Here are 14 films with (0001) faces together with their mean nearest-neighbour distance and surface energy. These values are calculated, not measured: the method is PET-OMat-S, and the program is UPET.

| crystal | crystal structure | film | mean nearest-neighbour distance (Å) | surface energy (J/m²) |
|---|---|---|---|---|
| K3P(0001) | P6_3/mmc | 10.1 Å | 3.3750 | 0.19 |
| In3Cd(0001) | P6_3/mmc | 13.5 Å | 3.2969 | 0.24 |
| Li2MgPb(0001) | P6_3/mmc | 8.6 Å | 2.8677 | 0.27 |
| ZnSnO3(0001) | R-3 | 4.8 Å | 1.9549 | 0.35 |
| Li5In4(0001) | P-3m1 | 8.8 Å | 2.8687 | 0.48 |
| Mg(0001) | hcp | 12.8 Å | 3.1650 | 0.51 |
| LiZn3(0001) | P6_3/mmc | 8.7 Å | 2.7330 | 0.70 |
| AlAg(0001) | R-3m | 9.0 Å | 2.7375 | 0.84 |
| Gd2O3(0001) | R-3c | 7.5 Å | 2.2039 | 1.15 |
| NbGe2(0001) | P6_222 | 9.0 Å | 2.6526 | 1.45 |
| AlCoO3(0001) | R-3 | 4.3 Å | 1.7626 | 1.71 |
| GaFe3(0001) | P6_3/mmc | 8.2 Å | 2.5160 | 1.79 |
| CoNi2(0001) | CdI2 type | 6.0 Å | 2.4523 | 1.91 |
| TaMo4(0001) | R-3m | 13.7 Å | 2.6408 | 2.86 |

Here the two properties run against each other: where the surface energy is higher, the mean nearest-neighbour distance is usually smaller. Compare NbGe2(0001) and ZnSnO3(0001). NbGe2(0001) has the higher surface energy, 1.45 J/m² against 0.35 J/m². But its mean nearest-neighbour distance, 2.6526 Å, is larger than the 1.9549 Å of ZnSnO3(0001). Here is one more exception to the tendency. Compare TaMo4(0001) (surface energy: 2.86 J/m², mean nearest-neighbour distance: 2.6408 Å) with Gd2O3(0001) (surface energy: 1.15 J/m², mean nearest-neighbour distance: 2.2039 Å). Of the two, TaMo4(0001) has the higher surface energy, but its mean nearest-neighbour distance is larger.